## Calculation of lattice parameter a, transverse speed of sound and Young's modulus for crystals of space group Im-3m

For 13 crystals of space group Im-3m, the lattice parameter a, transverse speed of sound and Young's modulus were calculated with EAM using LAMMPS, and the values are given below. The mean atomic mass is included for reference and follows from the formula rather than from the calculations.

| crystal | a (Å) | mean atomic mass (u) | transverse speed of sound (km/s) | Young's modulus (GPa) |
|---|---|---|---|---|
| Fe4Co3Ni | 5.67 | 57.4 | 2.712 | 165 |
| Fe7Pt | 5.69 | 73.2 | 2.884 | 231 |
| Fe7W | 5.78 | 71.8 | 3.072 | 243 |
| FeMo7 | 6.24 | 90.9 | 3.419 | 299 |
| CoW7 | 6.29 | 168.2 | 2.786 | 357 |
| AgMo7 | 6.34 | 97.4 | 3.266 | 278 |
| TaW7 | 6.36 | 183.5 | 2.755 | 371 |
| Ta3Mo5 | 6.40 | 127.8 | 2.745 | 257 |
| Ta7Ag | 6.62 | 171.8 | 2.006 | 169 |
| Al12CuPt3 | 7.88 | 60.8 | 2.693 | 129 |
| Al12Cu3Pt | 7.91 | 44.3 | 2.972 | 109 |
| Al12Ag3Au | 8.12 | 52.8 | 2.237 | 72 |
| Al12AgAu3 | 8.13 | 63.9 | 1.964 | 67 |

Of all entries, TaW7 has the highest Young's modulus, at 371 GPa, while Al12AgAu3 has the lowest, at 67 GPa. Crystals with a higher mean atomic mass tend to have a higher Young's modulus as well. This tendency is not followed by Ta7Ag and FeMo7. Although Ta7Ag has the higher mean atomic mass (171.8 u, compared with 90.9 u for FeMo7), its Young's modulus of 169 GPa is lower than the 299 GPa of FeMo7.